**Change in volume per atom and distance to the site's neighbours of point defects in crystals that contain nickel**

The following 11 point defects in crystals that contain nickel are listed with their change in volume per atom and distance to the site's neighbours, as calculated in MACE with MACE-MPA-0.

```json
[
  {"crystal": "Ni3PtSi4", "crystal structure": "Pm", "defect": "8.33% Au", "change in volume (%)": 2.167, "mean distance to neighbours (Å)": 2.66},
  {"crystal": "SrNi4O8", "crystal structure": "R-3m", "defect": "N-doped, cell of 26 atoms", "change in volume (%)": 0.632, "mean distance to neighbours (Å)": 1.86},
  {"crystal": "NiCu", "crystal structure": "R-3m", "defect": "6.25% Li", "change in volume (%)": 0.321, "mean distance to neighbours (Å)": 2.54},
  {"crystal": "Co3Ni3Pt2", "crystal structure": "P4mm", "defect": "8.33% Zn", "change in volume (%)": 0.598, "mean distance to neighbours (Å)": 2.63},
  {"crystal": "ZnNiSn2", "crystal structure": "P-3m1", "defect": "11.1% Ag, −2% biaxial strain in the (0001) plane", "change in volume (%)": 0.651, "mean distance to neighbours (Å)": 2.81},
  {"crystal": "Fe3Ni5Pt4", "crystal structure": "Pmmm", "defect": "25% Zn", "change in volume (%)": -1.378, "mean distance to neighbours (Å)": 2.63},
  {"crystal": "Ni4CuAgSn2", "crystal structure": "R-3m", "defect": "25% Co, +1.6% biaxial strain in the (0001) plane", "change in volume (%)": 0.005, "mean distance to neighbours (Å)": 2.81},
  {"crystal": "Ni3Sn3Bi", "crystal structure": "Cm", "defect": "6.67% Cu", "change in volume (%)": 0.532, "mean distance to neighbours (Å)": 2.75},
  {"crystal": "Fe3Ni13", "crystal structure": "P-6m2", "defect": "Pd-doped, cell of 48 atoms", "change in volume (%)": 1.033, "mean distance to neighbours (Å)": 2.56},
  {"crystal": "NiF2", "crystal structure": "P4_2/mnm", "defect": "Ga-doped, cell of 24 atoms", "change in volume (%)": -0.090, "mean distance to neighbours (Å)": 1.94},
  {"crystal": "Fe6NiPt", "crystal structure": "Fm-3m", "defect": "Pd-doped, cell of 32 atoms", "change in volume (%)": 1.172, "mean distance to neighbours (Å)": 2.66}
]
```

The largest change in volume per atom belongs to Ni3PtSi4 with 8.33% Au, at 2.167 %. The smallest belongs to Fe3Ni5Pt4 with 25% Zn, at -1.378 %. Change in volume per atom and distance to the site's neighbours show no clear relation in this table.